**Computed distance to the site's neighbours and maximum gap near the Fermi level of point defects in crystals that contain sulfur**

The table below lists distance to the site's neighbours and maximum gap near the Fermi level for 13 point defects in crystals that contain sulfur, all calculated with PBE in Quantum ESPRESSO 7.5.

| crystal | crystal structure | defect | mean distance to neighbours (Å) | max. gap near the Fermi level (eV) |
|---|---|---|---|---|
| K2S | antifluorite | Cl-doped, cell of 24 atoms | 3.3993 | 2.00 |
| Pb2TeS | R-3m | 14.3% As | 3.0343 | 0.52 |
| MgCd3S4 | P-43m | Br-doped, cell of 32 atoms | 2.8781 | 1.46 |
| Pb2SeS | Pmmn | N-doped, cell of 32 atoms | 2.8488 | 0.33 |
| CdS | wurtzite | Cl-doped, cell of 36 atoms | 2.8340 | 1.03 |
| Sn3Se4S2 | – | Bi-doped, sheet, cell of 27 atoms | 2.8128 | 0.92 |
| Sc4Te2Se3S | – | Br-doped, sheet, cell of 20 atoms | 2.7709 | 0.31 |
| HfSeS | – | Cl-doped, sheet, cell of 36 atoms | 2.7304 | 0.95 |
| Mo2TeSeS2 | – | 25% As, sheet | 2.5829 | 1.05 |
| WS2 | – | Cl-doped, sheet, cell of 36 atoms | 2.5189 | 1.63 |
| SnS2 | Fd-3m | Al-doped, cell of 24 atoms | 2.4639 | 1.06 |
| CuSbS2 | Pnma | 25% Zn | 2.3648 | 0.25 |
| Al2HgS4 | spinel | 25% Co | 2.3319 | 0.68 |

There is no obvious pattern linking the distance to the site's neighbours to the maximum gap near the Fermi level in these results. Br-doped MgCd3S4 and N-doped Pb2SeS have nearly the same distance to the site's neighbours (2.8781 Å and 2.8488 Å), but clearly different maximum gaps near the Fermi level: 1.46 eV against 0.33 eV.